### Crystals that contain fluorine with their computed density, volume per atom and band gap

Listed are 9 crystals that contain fluorine together with their density, volume per atom and band gap. The numbers come from calculations with PBEsol, run in GPAW.

| crystal | density (g/cm³) | volume per atom (Å³) | band gap (eV) |
|---|---|---|---|
| MgPbF6 (P4/mmm) | 4.0 | 17.870 | 0.0 |
| Sr2Cu2SeSF2 (P4mm) | 5.5 | 16.905 | 1.5 |
| K2NaFeF6 (Fm-3m) | 3.1 | 14.313 | 1.5 |
| CaZnF4 (I4_1/a) | 4.0 | 12.629 | 5.2 |
| SrMgF4 (R-3m) | 4.0 | 12.972 | 5.8 |
| NaTlF2 (R-3m) | 6.8 | 16.225 | 2.4 |
| CdF2 (rutile) | 5.5 | 15.176 | 2.7 |
| KNa2CrF6 (Fm-3m) | 2.6 | 15.959 | 1.8 |
| In2BiF (P4/nmm) | 7.7 | 24.811 | 0.0 |

Looking down the table, you will see that a smaller band gap mostly comes with a larger volume per atom, although not in every case. NaTlF2 runs against this trend. Its volume per atom is larger than that of K2NaFeF6 (16.225 Å³ against 14.313 Å³), yet its band gap is larger (2.4 eV against 1.5 eV). Band gaps calculated with PBEsol are usually smaller than measured ones.